**Calculated values: formation energy and mean nearest-neighbour distance of crystals that contain zirconium**

For 13 crystals that contain zirconium I calculated formation energy and mean nearest-neighbour distance with PBEsol. The runs were done in VASP 6.6.1, and the results are in the table.

```
crystal	structure	formation energy (eV/atom)	mean nearest-neighbour distance (Å)
Ca2ZrTiO6	Amm2	-3.25	2.00
BaZrTi2O7	Imma	-3.15	2.01
ZrTi2NbN4	P2/m	-1.75	2.14
ZrTi2Ta2N5	R3m	-1.59	2.16
Zr2Hf2TiN5	Immm	-1.94	2.22
ZrMoSnC	Pmm2	0.69	2.25
Zr4Hf3C2N5	I4mm	-1.71	2.26
Zr5HfN6	Cm	-1.93	2.26
ZrHf3C4	Pmmm	-1.01	2.30
ZrHfNi6	P-6m2	-0.52	2.49
ZrCo4Mo	F-43m	-0.13	2.49
ZrTi3Ni4Sn4	P-43m	-0.62	2.55
ZrPtPb3Se7	I4mm	-0.41	2.62
```

Formation energy ranges from -3.25 eV/atom for Ca2ZrTiO6 to 0.69 eV/atom for ZrMoSnC. As a rule, formation energy and mean nearest-neighbour distance go up together here: a higher formation energy mostly comes with a larger mean nearest-neighbour distance. Compare ZrMoSnC with ZrTi3Ni4Sn4: formation energy 0.69 eV/atom against -0.62 eV/atom, so ZrMoSnC has the higher formation energy. Its mean nearest-neighbour distance, 2.25 Å, is still smaller than the 2.55 Å of ZrTi3Ni4Sn4. ZrTi2Ta2N5 and Zr5HfN6 are another exception: ZrTi2Ta2N5 has the higher formation energy (-1.59 eV/atom against -1.93 eV/atom), yet its mean nearest-neighbour distance is smaller (2.16 Å against 2.26 Å).

Calculations of this kind don't show whether all of these crystals can be made. Some of them exist only on paper.